**Calculated band gap and mean nearest-neighbour distance for crystals of space group R-3**

All values in the table come from r2SCAN+rVV10 calculations in VASP, and they cover the band gap and mean nearest-neighbour distance of 9 crystals of space group R-3.

```
crystal,band gap (eV),mean nearest-neighbour distance (Å)
Li2NbSbO6,3.3,1.9607
Li2SbPO6,3.1,1.7735
CrSiS3,1.2,2.2058
CrSiSe3,1.1,2.3378
CrSiTe3,0.6,2.5255
VCl3,0.5,2.3773
NaMo6Se8,0.0,2.5540
CaLa2BiO6,0.0,2.2676
MnCl3,0.0,2.3758
```

On the whole, the band gap falls as the mean nearest-neighbour distance rises in this table. CrSiTe3 doesn't follow this. Its mean nearest-neighbour distance is larger than that of CaLa2BiO6 (2.5255 Å against 2.2676 Å), yet its band gap, 0.6 eV, is larger than the 0.0 eV of CaLa2BiO6. Each step down the group in CrSiS3 1.2 eV, CrSiSe3 1.1 eV, CrSiTe3 0.6 eV gives a lower value of the band gap. On average, the band gap is 2.1 eV for the 3 crystals that contain oxygen and 0.6 eV for the others.